A table of band gaps for crystals of space group Amm2 that contain arsenic

For 8 crystals of space group Amm2 that contain arsenic we calculated the band gaps with PBE, using ABINIT, and the results are collected in the table below. The mean atomic mass needs no calculation, as it follows from the formula alone.

```
crystal       mean atomic mass (u)  band gap (eV)
Al3GaSbAs2P                   56.7           0.66
Al2Ga2AsP3                    45.2           1.40
Al4AsP3                       34.5           1.35
Ga4AsP3                       55.8           1.10
Ga4Sb3As                      89.9           0.00
Al2Ga2SbAs2P                  62.0           0.28
Al4SbAs2P                     51.3           0.68
Ga4SbAs2P                     72.7           0.00
```

The mean band gap is 0.32 eV among the 5 crystals that contain antimony and 1.28 eV among those that do not. As a rule, though not in every case, the crystals with a larger band gap are those with a lower mean atomic mass. Al2Ga2AsP3 and Al4AsP3 go against this tendency: with a band gap of 1.40 eV, Al2Ga2AsP3 exceeds Al4AsP3 (1.35 eV) in this respect, yet its mean atomic mass, 45.2 u, is higher than that of Al4AsP3, 34.5 u. PBE usually gives band gaps smaller than those measured. Calculations of this kind leave open whether every crystal here can be made, and some of them exist only on paper.